Defect formation energy and maximum shift of a host atom of point defects in crystals that contain antimony

Using MACE with MACE-MPA-0+D3(BJ), I obtained defect formation energy and maximum shift of a host atom for 11 point defects in crystals that contain antimony. These are listed in the table.

| crystal | crystal structure | defect | defect formation energy (eV) | max. shift of a host atom (Å) |
|---|---|---|---|---|
| Ga3In3Sb2As4 | Cm | Ga-on-As antisite (site 4 of 4), cell of 24 atoms | 0.99 | 0.1 |
| BiSbTeSe2 | R3m | Bi-on-Sb antisite, cell of 35 atoms | -0.32 | 0.1 |
| AgSbBr4 | P2/m | Ag interstitial, cell of 25 atoms | 0.68 | 0.1 |
| ScSb3Te2Se4 | R3m | H interstitial, cell of 31 atoms | 0.40 | 0.2 |
| In2SbAs | P3m1 | In interstitial, cell of 37 atoms | 1.24 | 0.2 |
| Sb4Te3S3 | P-1 | Sb vacancy (6-fold site), cell of 29 atoms | 0.88 | 0.4 |
| TaSbO5 | Amm2 | O vacancy (next to 2 Sb), cell of 27 atoms | 2.41 | 0.4 |
| AlGa2SbP2 | Imm2 | P vacancy (next to 4 Ga), −2.25% biaxial strain in the (001) plane, cell of 29 atoms | 2.49 | 0.7 |
| MgSb2O6 | P4_2/mnm | O interstitial, cell of 37 atoms | 2.23 | 0.7 |
| Li2Sb2Se3S | Cm | N interstitial, cell of 33 atoms | 1.67 | 0.8 |
| Ca6SbAsN2 | Fm-3m | Ca interstitial, cell of 31 atoms | 2.18 | 1.2 |

In most cases I see a higher defect formation energy go along with a larger maximum shift of a host atom. An exception is the N interstitial in Li2Sb2Se3S: its maximum shift of a host atom (0.8 Å) is larger than that of the O vacancy in TaSbO5 (0.4 Å), yet its defect formation energy (1.67 eV) is lower than that of the O vacancy in TaSbO5 (2.41 eV). The 3 crystals that contain tellurium have a mean defect formation energy of 0.32 eV. The others have a mean of 1.74 eV. The defects are neutral, and their energies are for atoms exchanged with the pure elements.